The following values of surface energy, work function and density of states near the Fermi level for 10 films that contain silicon are calculated, not measured. The calculations used PBE as implemented in GPAW with local orbitals.

```
crystal            crystal structure    film  surface energy (J/m²)  work function (eV)  DOS within 0.2 eV of the Fermi level (states/eV per atom)
IrSi(100)                       Pnma  13.9 Å                    2.6                4.96                                                        0.6
CoRuSi2(110)                  P4/mmm   6.2 Å                    1.3                4.92                                                        0.4
RuSi(110)                  CsCl type   6.2 Å                    1.7                4.88                                                        0.5
MoSiC2(11-20)                 P6_3mc   6.2 Å                    1.9                4.74                                                        0.4
PtIrSi2(001)                  P2_1/m  18.3 Å                    1.9                4.69                                                        0.2
Si3Ge2SnC2(11-20)               P3m1   5.5 Å                    0.9                4.64                                                        0.5
CoSi2(110)                  fluorite   3.8 Å                    1.7                4.50                                                        0.7
WSiC2(10-10)                  P6_3mc  10.8 Å                    1.6                4.38                                                        0.3
HfPtSi2(100)                  Pmn2_1   8.2 Å                    1.1                4.25                                                        0.4
SiGePb4(101)                  P4/mmm  12.4 Å                    0.4                3.55                                                        0.5
```

The density of states near the Fermi level ranges from 0.2 states/eV per atom for PtIrSi2(001) to 0.7 states/eV per atom for CoSi2(110). The work function shows no obvious dependence on the density of states near the Fermi level across the table.